**Point defects in crystals that contain zinc: change in volume per atom and maximum gap near the Fermi level**

We ran LDA calculations in VASP for 10 point defects in crystals that contain zinc. The table shows the resulting change in volume per atom and maximum gap near the Fermi level.

```
crystal     crystal structure                      defect  change in volume (%)  max. gap near the Fermi level (eV)
CsZnBP2O8                 P-1  As-doped, cell of 26 atoms                  1.92                                 4.4
Mg3Zn2O5                 C2/m  Ga-doped, cell of 30 atoms                  1.84                                 2.5
Mg2ZnO3                  P2/m                    12.5% In                  2.82                                 2.5
MgZn2O3                Cmc2_1  La-doped, cell of 36 atoms                  4.17                                 1.7
MgZn3Se3S                  Pm  Al-doped, cell of 32 atoms                  1.50                                 1.5
ZnTe              zinc blende  Sb-doped, cell of 32 atoms                 -0.27                                 1.2
ZnCdTe2                 P-4m2  Hg-doped, cell of 32 atoms                  1.30                                 0.7
MgZnCd4Se6                 Pm  Te-doped, cell of 24 atoms                  1.72                                 0.6
ZnCdSe2                   R3m  Hg-doped, cell of 28 atoms                  1.77                                 0.5
MgZnCd2O4                P3m1  Al-doped, cell of 32 atoms                 -2.45                                 0.2
```

The change in volume per atom and the maximum gap near the Fermi level mostly go together: a larger change in volume per atom usually means a larger maximum gap near the Fermi level. Compare Hg-doped ZnCdSe2 and Sb-doped ZnTe. Hg-doped ZnCdSe2 has a larger change in volume per atom (1.77 %, against -0.27 % for Sb-doped ZnTe), but a smaller maximum gap near the Fermi level (0.5 eV, against 1.2 eV). In maximum gap near the Fermi level, Al-doped MgZnCd2O4 sits at the bottom with 0.2 eV. As-doped CsZnBP2O8 sits at the top with 4.4 eV.